The table reports band gap and ionisation energy for 6 films with (010) faces that contain germanium. These values were not measured but calculated, with PBEsol in Quantum ESPRESSO 7.5.

```
crystal	crystal structure	film	band gap (eV)	ionisation energy (eV)
SiGeO4(010)	P2_1/c	8.6 Å	3.018	8.448
PtGeO3(010)	Cc	5.9 Å	0.427	6.000
Si5Ge(010)	Imm2	17.4 Å, H-capped	0.713	4.514
SiGe(010)	Ama2	22.2 Å, H-capped	0.565	4.500
Si2Ge(010)	Imma	11.7 Å, H-capped	0.760	4.427
Si3GeSn2(010)	Imm2	8.3 Å, H-capped	0.638	4.394
```

The largest band gap in the table is found for SiGeO4(010) (3.018 eV), and the smallest band gap for PtGeO3(010) (0.427 eV). The band gap and the ionisation energy do not appear to be related in any systematic way here.